# Debye temperature and maximum zone-centre phonon frequency without LO shift for crystals that contain nickel: calculated values

For 16 crystals that contain nickel, the Debye temperature and maximum zone-centre phonon frequency without LO shift were calculated with EAM, using LAMMPS 22 Jul 2025, and are collected in the following table.

| crystal | elastic Debye temperature (K) | max. phonon at Γ, no LO shift (cm⁻¹) |
|---|---|---|
| FeNiAu2 (P4/mmm) | 228 | 203.83 |
| CoNiPd (P3m1) | 342 | 263.01 |
| Fe2Ni5Pd4Pt (Pm) | 299 | 258.18 |
| CoNi2Cu (P2/m) | 434 | 316.17 |
| NiCuPt (P3m1) | 275 | 264.78 |
| FeNi5 (Pmmm) | 517 | 411.22 |
| Fe5Co4Ni (R-3m) | 408 | 286.25 |
| FeCoNi (Imm2) | 375 | 265.17 |
| FeCo2Ni4Cu (Pmm2) | 419 | 311.64 |
| NiPd (NiAs type) | 289 | 253.57 |
| Ni5Pd (P-3m1) | 376 | 303.58 |
| NiPd (P3m1) | 313 | 271.37 |
| CoNi3Pd2 (C2) | 319 | 267.27 |
| FeCo2Ni (P4/mmm) | 385 | 310.43 |
| CoNi2Cu (I-4m2) | 433 | 310.28 |
| Co5NiCu2 (P4/mmm) | 403 | 310.59 |

The maximum zone-centre phonon frequency without LO shift and the Debye temperature broadly rise together: the crystals with a higher maximum zone-centre phonon frequency without LO shift mostly have a higher Debye temperature. Against this tendency, NiCuPt has a higher maximum zone-centre phonon frequency without LO shift than Fe2Ni5Pd4Pt (264.78 cm⁻¹ against 258.18 cm⁻¹) and still a lower Debye temperature (275 K against 299 K). The tendency is also broken by NiPd (P3m1) and CoNiPd. Although a higher maximum zone-centre phonon frequency without LO shift is found for NiPd (P3m1) (271.37 cm⁻¹, compared with 263.01 cm⁻¹ for CoNiPd), its Debye temperature, 313 K, is lower than the 342 K of CoNiPd.